You'll find 10 crystals that contain sodium listed below together with their formation energy and density, each calculated with PET-OMat-S+D3(BJ) using UPET.

```
crystal,formation energy (eV/atom),density (g/cm³)
NaSbTe2 (R-3m),-0.4622,5.5
NaInTe2 (I4/mcm),-0.5848,5.5
NaIn2AgSe4 (Pc),-0.5625,4.9
CsNaMgSe2 (P-4m2),-0.8018,3.6
Na2La2SbCl5 (I4/mmm),-1.9118,3.1
Na2CaSe2 (Ibam),-1.3099,2.8
Na2S3 (Cmc2_1),-0.8221,2.3
NaCl (rock salt),-2.0818,2.2
NaCl (NiAs type),-2.0191,2.2
K3Na2Cl5 (Immm),-2.1458,2.1
```

The table suggests that the density tends to be higher in crystals whose formation energy is higher, at least as a rule. Na2S3 goes against this: its formation energy is higher than that of Na2La2SbCl5 (−0.8221 eV/atom against −1.9118 eV/atom), yet its density is lower (2.3 g/cm³ against 3.1 g/cm³). The formation energy is highest for NaSbTe2, at −0.4622 eV/atom, and lowest for K3Na2Cl5, at −2.1458 eV/atom.